**Results for crystals that contain silicon: volume per atom, density, band gap and formation energy**

The table covers 9 crystals that contain silicon. Its columns give the volume per atom, density, band gap and formation energy. Every value comes from a calculation with LDA in CP2K. LDA usually gives band gaps below the measured values.

\begin{tabular}{lrrrr}
\hline
crystal & volume per atom (Å³) & density (g/cm³) & band gap (eV) & formation energy (eV/atom) \\
\hline
Si5SnC2 (Cm) & 14.670 & 4.006 & 0.0 & 0.233 \\
Si5Ge2Sn (Amm2) & 21.581 & 3.889 & 0.2 & 0.069 \\
SiGe (I2\_12\_12\_1) & 20.606 & 4.058 & 0.4 & 0.009 \\
SiSe2 (Ibam) & 26.333 & 3.910 & 1.3 & -0.352 \\
CoSi (NiAs type) & 11.768 & 6.140 & 0.0 & -0.397 \\
CoNiSi4 (Pmmn) & 12.328 & 5.163 & 0.0 & -0.491 \\
Si5GeN8 (I-4) & 9.647 & 3.997 & 3.7 & -1.248 \\
ZrSi3O8 (P3m1) & 19.491 & 2.155 & 4.6 & -3.014 \\
ZrSiO4 (Cmmm) & 10.053 & 5.046 & 1.2 & -3.201 \\
\hline
\end{tabular}

In most pairs of crystals, the one with the larger band gap has the lower density. Check Si5GeN8 and Si5Ge2Sn for yourself. Si5GeN8 has the larger band gap (3.7 eV, against 0.2 eV for Si5Ge2Sn), yet its density (3.997 g/cm³) is higher than that of Si5Ge2Sn (3.889 g/cm³).